I ran PET-OMat-S calculations in UPET on 14 crystals of space group P-6m2 that contain oxygen to get their elastic constant C33, elastic constant C12, minimum optical phonon frequency and elastic constant C11. The table gives the results.

| crystal | C33 (GPa) | C12 (GPa) | min. optical phonon at Γ (cm⁻¹) | C11 (GPa) |
|---|---|---|---|---|
| KHgCO3F | 86 | 45.66 | −246.18 | 77 |
| MnGa2PbO6 | 202 | 272.28 | −179.09 | 89 |
| MnGa2SiO6 | 120 | 242.57 | −76.96 | 191 |
| BaSrMn2O6 | 251 | 58.88 | −64.90 | 144 |
| MgZrCu2O4 | 228 | 130.33 | 13.10 | 150 |
| MgHfCu2O4 | 211 | 132.01 | 30.12 | 165 |
| MnGa2SnO6 | 191 | 276.16 | 55.76 | 103 |
| Li2NbZnO4 | 176 | 127.98 | 55.80 | 184 |
| MnGa2GeO6 | 120 | 222.66 | 66.02 | 204 |
| YGaIn2O6 | 206 | 143.89 | 68.59 | 209 |
| LaLuO3 | 313 | 92.91 | 68.89 | 139 |
| In2NiSnO6 | 214 | 176.01 | 69.53 | 181 |
| ScGaIn2O6 | 241 | 141.80 | 75.94 | 246 |
| AlGaIn2O6 | 274 | 134.00 | 86.21 | 268 |

On the whole, the minimum optical phonon frequency is higher where the elastic constant C11 is higher. Compare MnGa2SiO6 with LaLuO3: the first has the higher elastic constant C11 (191 GPa against 139 GPa) and still the lower minimum optical phonon frequency (−76.96 cm⁻¹ against 68.89 cm⁻¹).

A negative value in this table of phonon frequencies stands for an imaginary frequency. I take that to mean the structure is not stable in this form.